### Change in volume per atom, distance to the site's neighbours and maximum atomic spin moment in a set of gold-doped crystals

Below are the change in volume per atom, distance to the site's neighbours and maximum atomic spin moment of 17 gold-doped crystals. They were calculated with PBEsol. The program was VASP.

```
crystal    crystal structure                      defect  change in volume (%)  mean distance to neighbours (Å)  max. spin moment of an atom (μB)
PbCl2                   Pnma  Au-doped, cell of 24 atoms                 0.216                           2.8837                              0.41
ZrNi5                  F-43m  Au-doped, cell of 24 atoms                 1.591                           2.8137                              0.02
HfCoPt6               P4/mmm  Au-doped, cell of 32 atoms                 1.155                           2.7970                              2.13
Al3CoPtRu               P4mm  Au-doped, cell of 24 atoms                 1.541                           2.7870                              0.62
CsCdBr3             P6_3/mmc  Au-doped, cell of 30 atoms                 0.158                           2.7747                              0.35
Mn2SiS4                 Pnma  Au-doped, cell of 28 atoms                −0.136                           2.6559                              4.29
Al4CoNi3              P4/mmm  Au-doped, cell of 32 atoms                 2.604                           2.5869                              0.45
MgCdSn2O6                 R3  Au-doped, cell of 40 atoms                 2.383                           2.2966                              0.51
ZnO                rock salt  Au-doped, cell of 32 atoms                 2.920                           2.2865                              0.44
MgZnO2                  Pmmm  Au-doped, cell of 48 atoms                 2.222                           2.2818                              0.45
Mg3ZnO4                 Cmmm  Au-doped, cell of 32 atoms                 3.062                           2.2772                              0.49
HfTiNi2O6                 R3  Au-doped, cell of 40 atoms                 2.246                           2.2458                              1.52
NiF2                P4_2/mnm  Au-doped, cell of 24 atoms                 4.551                           2.2071                              1.69
ZnGeN2                   R3m  Au-doped, cell of 28 atoms                 1.979                           2.1746                              0.23
MgZnGe2O6                 R3  Au-doped, cell of 40 atoms                 2.222                           2.1542                              0.50
ZnGa2O4               spinel  Au-doped, cell of 28 atoms                 2.929                           2.1326                              0.47
CoCuO4                  Cmmm  Au-doped, cell of 24 atoms                 3.214                           1.9864                              0.95
```

No crystal in the table has a change in volume per atom above that of Au-doped NiF2, which is 4.551 %. None has a change in volume per atom below that of Au-doped Mn2SiS4, which is −0.136 %. Crystals with a larger distance to the site's neighbours mostly have a smaller change in volume per atom. Au-doped Al4CoNi3 and Au-doped ZnGeN2 form an exception. Au-doped Al4CoNi3 has the larger distance to the site's neighbours of the two, with 2.5869 Å against 2.1746 Å. Its change in volume per atom, however, is larger, with 2.604 % against 1.979 %. Another counterexample involves Au-doped ZnO and Au-doped MgZnGe2O6. Of the two, Au-doped ZnO has the larger distance to the site's neighbours: 2.2865 Å, while Au-doped MgZnGe2O6 has 2.1542 Å. Still, Au-doped ZnO has a change in volume per atom of 2.920 %, which is larger than the 2.222 % of Au-doped MgZnGe2O6. The mean change in volume per atom is 2.650 % for the 8 crystals that contain oxygen. It is 1.518 % for all other crystals. Au-doped NiF2 has a distance to the site's neighbours of 2.2071 Å, close to the 2.1746 Å of Au-doped ZnGeN2. Its change in volume per atom of 4.551 % is clearly apart from the 1.979 % of Au-doped ZnGeN2.